The table lists mean nearest-neighbour distance and surface energy for 11 films that contain lanthanum, calculated with PET-OMat-S in UPET 0.3.1.

```
crystal        crystal structure    film  mean nearest-neighbour distance (Å)  surface energy (J/m²)
La3Pb7(100)                 Cmmm   9.5 Å                                3.298                   0.55
LaAu(010)                   Cmcm  22.7 Å                                3.141                   0.55
La2AuPt(010)                Amm2   3.9 Å                                2.902                   0.76
LaMg2Zn2(100)             I4/mmm   6.5 Å                                2.794                   0.80
LaNiBi(110)         half-Heusler  11.7 Å                                2.732                   0.81
LaC2(001)                 I4/mmm   9.8 Å                                1.706                   0.87
La2InNi2(100)             P4/mbm   3.8 Å                                2.556                   0.89
LaIrGe3(100)                I4mm   4.5 Å                                2.617                   0.93
LaPt2Si2(100)             P4/nmm   8.6 Å                                2.574                   1.08
LaNi2Ge2(100)             I4/mmm   4.2 Å                                2.425                   1.10
LaCuGe(11-20)           P6_3/mmc   6.4 Å                                2.653                   1.22
```

The 3 crystals that contain germanium have a mean surface energy of 1.08 J/m². For the others the mean is 0.79 J/m². The data show a tendency for mean nearest-neighbour distance to decrease as surface energy increases: entries with a higher surface energy mostly have a smaller mean nearest-neighbour distance. LaCuGe(11-20) and LaC2(001) do not follow this tendency. LaCuGe(11-20) has the higher surface energy (1.22 J/m² against 0.87 J/m²), but its mean nearest-neighbour distance is larger (2.653 Å against 1.706 Å).